The density, volume per atom, Poisson's ratio and Debye temperature of crystals that contain aluminium

We calculated the density, volume per atom, Poisson's ratio and Debye temperature of 16 crystals that contain aluminium. The method was MACE-MPA-0+D3(BJ), and the program was MACE. The results fill the table below.

```
crystal        structure  density (g/cm³)  volume per atom (Å³)  Poisson's ratio  elastic Debye temperature (K)
Zn2Al3GaO8          R-3m            4.934                 9.842             0.30                            673
ScAlO3                Cm            3.783                10.530             0.26                            684
Sc2AlInN4           Pmmm            5.455                10.949             0.24                            744
AlGa3InN5           P2/m            7.097                 9.850             0.27                            626
AlFeBi2O6             R3            8.270                11.983             0.29                            375
Al4In2WO12            P1            5.989                10.410             0.35                            481
Al3In3Sb3As2P         Cm            4.856                27.683             0.33                            239
Sc8Al2GaInN12        P-1            4.960                10.688             0.24                            796
CaHfAl2O6         P4/mmm            6.265                 9.768             0.24                            690
Al2Ga2Sb3P            Pm            4.617                26.507             0.30                            280
Ba2TaAlO6          Fm-3m            7.514                12.787             0.25                            519
Al2GaIn4P7           R3m            4.054                23.399             0.31                            342
GaAlAs2            P-4m2            4.478                22.855             0.31                            331
Sc2AlGaO6             R3            4.520                10.382             0.30                            682
GaAlN2            Pmn2_1            4.734                10.938             0.25                            710
Al5Ga3In2N10          Pm            6.245                 9.490             0.26                            726
```

In most cases, the crystal with the higher Poisson's ratio has the lower Debye temperature. Not every crystal fits. Al4In2WO12 has a higher Poisson's ratio than Al2Ga2Sb3P, 0.35 against 0.30. Yet its Debye temperature is higher, 481 K against 280 K. The 3 crystals that contain phosphorus have a mean Debye temperature of 287 K. The others average 618 K. The Debye temperature ranges from 239 K for Al3In3Sb3As2P up to 796 K for Sc8Al2GaInN12.